# Calculated distance to the site's neighbours and density of states near the Fermi level of point defects in crystals that contain niobium

This table contains calculated distance to the site's neighbours and density of states near the Fermi level for 10 point defects in crystals that contain niobium. Method: r2SCAN. Program: VASP.

```
crystal     crystal structure                      defect  mean distance to neighbours (Å)  DOS within 0.4 eV of the Fermi level (states/eV per atom)
TiNbAl5Cu              P4/mmm  Hf-doped, cell of 32 atoms                             2.89                                                      0.640
Ta3Nb2C5                 C2/m                    11.1% Hf                             2.26                                                      0.317
Zr2TaNbN4                Pmm2  Hf-doped, cell of 32 atoms                             2.23                                                      0.329
Nb2W2Mo                I4/mmm                      25% Hf                             2.84                                                      0.648
TaNb3N4                  Imm2                    16.7% Bi                             2.43                                                      0.175
NbMo                CsCl type                    12.5% Hf                             2.82                                                      0.796
Nb2CS                P6_3/mmc  Se-doped, cell of 32 atoms                             2.69                                                      0.426
Ta3Nb3C2N                  P3                       25% S                             2.36                                                      0.352
TiTa2Nb3C6                 Pm                    16.7% Cl                             2.58                                                      0.409
TaNbC2                   C2/m                      25% Mo                             2.25                                                      0.287
```

The table shows a tendency for the density of states near the Fermi level to be higher in crystals whose distance to the site's neighbours is larger. Against the trend, TaNb3N4 with 16.7% Bi, although its distance to the site's neighbours (2.43 Å) is larger than that of Hf-doped Zr2TaNbN4 (2.23 Å), has a density of states near the Fermi level of 0.175 states/eV per atom, which is lower than the 0.329 states/eV per atom of Hf-doped Zr2TaNbN4.